For each of 11 films that contain tellurium, the table gives the minimum direct gap and ionisation energy as calculated with PBEsol in Quantum ESPRESSO 7.5.

```
crystal            crystal structure                    film  minimum direct gap (eV)  ionisation energy (eV)
NaLaTe2(10-10)                  R-3m                   5.3 Å                     0.59                    4.54
Be3Te2O(110)                       –  12 Å, O at the surface                     0.64                    4.59
SnPb4Te3S2(11-20)               R-3m                   8.8 Å                     0.97                    4.66
HgTe(110)                zinc blende                   4.6 Å                     1.27                    4.98
CdHg4Te4Se(11-20)                R3m                   9.1 Å                     0.69                    5.02
Hg5TeSe4(100)                  I-4m2                   8.8 Å                     0.45                    5.15
Zn6Te5Se(100)                     C2                  19.1 Å                     1.42                    5.17
Cd4HgTe5(100)                   Imm2                   4.6 Å                     1.79                    5.29
CdTe(10-10)                 wurtzite                   7.9 Å                     1.38                    5.29
Zn4TeSe2S(11-20)                P3m1                   8.0 Å                     1.99                    5.58
Y2TeO6(10-11)                    R-3                   4.9 Å                     3.03                    5.81
```

Where the ionisation energy is higher, the minimum direct gap is mostly larger too. For Hg5TeSe4(100) and SnPb4Te3S2(11-20) the order is different: Hg5TeSe4(100) has the higher ionisation energy (5.15 eV versus 4.66 eV), while its minimum direct gap (0.45 eV) is smaller than that of SnPb4Te3S2(11-20) (0.97 eV). Values of minimum direct gap range from 0.45 eV for Hg5TeSe4(100) to 3.03 eV for Y2TeO6(10-11).